# Computed mean nearest-neighbour distance and density for crystals that contain copper

Below are mean nearest-neighbour distance and density of 12 crystals that contain copper, calculated with SevenNet-l3i5 using SevenNet. Mean atomic mass comes straight from the formula, not from the calculations.

\begin{tabular}{lrrr}
\hline
crystal & mean atomic mass (u) & mean nearest-neighbour distance (Å) & density (g/cm³) \\
\hline
CuAu4 (R-3m) & 170 & 2.775 & 16.573 \\
CuAuSnBi (P3m1) & 147 & 2.736 & 10.695 \\
Co3Ni2Cu (P-3m1) & 60 & 2.474 & 8.972 \\
Zn2Cu (cubic Laves) & 65 & 2.588 & 7.779 \\
LiCuPbN2 (P-4m2) & 61 & 2.233 & 7.474 \\
AlCu3 (Fm-3m) & 54 & 2.527 & 7.277 \\
Al2CuAg2 (Immm) & 67 & 2.629 & 6.978 \\
BaGaCu2 (R-3m) & 84 & 2.682 & 6.016 \\
Cu2Te (C2/c) & 85 & 2.502 & 5.690 \\
Cu4SeO (P-43m) & 58 & 1.941 & 5.510 \\
SrLaCuBO5 (P4bm) & 42 & 1.851 & 5.503 \\
GaInCu2Se4 (I-42m) & 78 & 2.468 & 5.439 \\
\hline
\end{tabular}

Crystals with a larger mean nearest-neighbour distance mostly have a higher mean atomic mass too. AlCu3 and LiCuPbN2 go against this: AlCu3 has the larger mean nearest-neighbour distance (2.527 Å vs 2.233 Å), yet its mean atomic mass is lower (54 u vs 61 u). CuAu4 tops the table in mean nearest-neighbour distance with 2.775 Å, while SrLaCuBO5 sits at the bottom with 1.851 Å.